### Calculated maximum shift of a host atom, outward shift of the neighbours and defect formation energy for point defects in crystals that contain tin

Here we look at 9 point defects in crystals that contain tin. Their maximum shift of a host atom, outward shift of the neighbours and defect formation energy were calculated with PBE+D3 in CP2K and are given in the table.

| crystal | crystal structure | defect | max. shift of a host atom (Å) | mean outward shift of neighbours (Å) | defect formation energy (eV) |
|---|---|---|---|---|---|
| SiGeSn2O8 | C2/m | O vacancy (next to 1 Ge, 1 Si and 1 Sn), cell of 35 atoms | 0.8 | −0.111 | 3.417 |
| Sn2TeS3 | P3m1 | S-on-Sn antisite (next to 6 S), cell of 24 atoms | 0.4 | −0.024 | 2.590 |
| SiSnSe2S2 | Pm | S vacancy (next to 1 Si and 2 Sn), cell of 23 atoms | 0.7 | 0.051 | 1.416 |
| Sn4SeS7 | Pm | S vacancy (site 7 of 7), cell of 23 atoms | 0.7 | 0.028 | 1.464 |
| Sn2TeSeS2 | P3m1 | Sn vacancy (next to 3 S and 3 Se), cell of 23 atoms | 1.5 | −0.051 | 2.806 |
| Cu2ZnSnS4 | I-42m | Zn vacancy, cell of 31 atoms | 0.1 | −0.131 | 2.231 |
| SnSeS | P6_3mc | Se vacancy, +1.6% biaxial strain in the (0001) plane, cell of 23 atoms | 0.7 | 0.013 | 1.251 |
| Sn4Se3S5 | Pm | Se-on-Sn antisite (site 3 of 4), cell of 24 atoms | 0.1 | −0.029 | 1.632 |
| SnO | – | O vacancy, sheet, cell of 35 atoms | 0.3 | −0.097 | 3.819 |

The largest outward shift of the neighbours belongs to the S vacancy in SiSnSe2S2 (0.051 Å). The smallest outward shift of the neighbours belongs to the Zn vacancy in Cu2ZnSnS4 (−0.131 Å). The defect formation energy and the outward shift of the neighbours mostly move in opposite directions here.

The tendency does not hold everywhere. Compare the Sn vacancy in Sn2TeSeS2 and the Zn vacancy in Cu2ZnSnS4: the defect formation energy is 2.806 eV for the Sn vacancy in Sn2TeSeS2 and 2.231 eV for the Zn vacancy in Cu2ZnSnS4, while the outward shift of the neighbours is −0.051 Å for the Sn vacancy in Sn2TeSeS2 and −0.131 Å for the Zn vacancy in Cu2ZnSnS4, so the outward shift of the neighbours of the Sn vacancy in Sn2TeSeS2 is larger. Among the crystals that contain selenium, 5 in all, the mean outward shift of the neighbours is 0.002 Å, while the remaining crystals average −0.091 Å.